Take 9 point defects in crystals that contain tungsten. Their density of states near the Fermi level, change in volume per atom and distance to the site's neighbours, as listed below, were obtained from r2SCAN calculations in GPAW.

```
crystal	crystal structure	defect	DOS within 0.4 eV of the Fermi level (states/eV per atom)	change in volume (%)	mean distance to neighbours (Å)
CrW2MoC4	Pmm2	25% Re	0.192	-0.8	2.17
WMo6C7	P-6m2	16.7% V	0.304	-1.3	2.15
Ta3VW2N6	Pmm2	16.7% O	0.461	1.0	2.26
Al7Pt3WMo	P312	16.7% Ga	0.444	0.3	2.79
WB2	P6_3/mmc	12.5% Al	0.388	11.6	2.15
WMo2C3	P-6m2	25% Nb	0.278	1.8	2.27
TaWMo2	P2/m	25% Ti	0.556	-0.1	2.77
TaWSi4	C2/m	25% Nb	0.235	1.1	2.67
ZrWN2	P-6	16.7% Bi	0.187	1.8	2.36
```

In the table, WB2 with 12.5% Al has the largest change in volume per atom. That value is 11.6 %. At the other end sits WMo6C7 with 16.7% V, with -1.3 %. For these crystals, the density of states near the Fermi level and the change in volume per atom show no clear link.